Using revPBE+D3(BJ) calculations run in CP2K 2026.2, the maximum zone-centre phonon frequency without LO shift, minimum optical phonon frequency, density and band gap were determined for 8 crystals of three elements. The results are shown below.

| crystal | structure | max. phonon at Γ, no LO shift (cm⁻¹) | min. optical phonon at Γ (cm⁻¹) | density (g/cm³) | band gap (eV) |
|---|---|---|---|---|---|
| AlInO3 | R32 | 678.7 | 142 | 5.880 | 2.396 |
| ZnGeN2 | P3m1 | 755.5 | 122 | 5.926 | 0.000 |
| ZnGeN2 | R3m | 753.6 | 117 | 5.915 | 0.000 |
| ZnSnN2 | P3m1 | 603.6 | 93 | 6.425 | 0.000 |
| AuSbS2 | P4mm | 329.5 | 62 | 7.586 | 0.000 |
| In2AsP | P-4m2 | 304.9 | 50 | 5.200 | 0.185 |
| Ba2SbI | P4/mmm | 118.3 | 34 | 4.977 | 0.000 |
| CaSeO4 | F-43m | 841.2 | -240 | 2.884 | 2.782 |

Among all entries, the highest density is found for AuSbS2 and the lowest density for CaSeO4, with values of 7.586 g/cm³ and 2.884 g/cm³ respectively. On the whole, the band gap runs against the density, with crystals of higher density mostly showing a smaller band gap. The trend does not hold for every pair. For AlInO3 the density is 5.880 g/cm³, higher than the 4.977 g/cm³ of Ba2SbI, but the band gap of AlInO3 is 2.396 eV, which is larger than the 0.000 eV found for Ba2SbI. AlInO3 and ZnGeN2 (R3m) have almost the same density, 5.880 g/cm³ and 5.915 g/cm³, yet their values of the band gap differ clearly, at 2.396 eV and 0.000 eV.

An imaginary phonon frequency is shown in the table as a negative value. Any such value means that this form of the structure is not stable.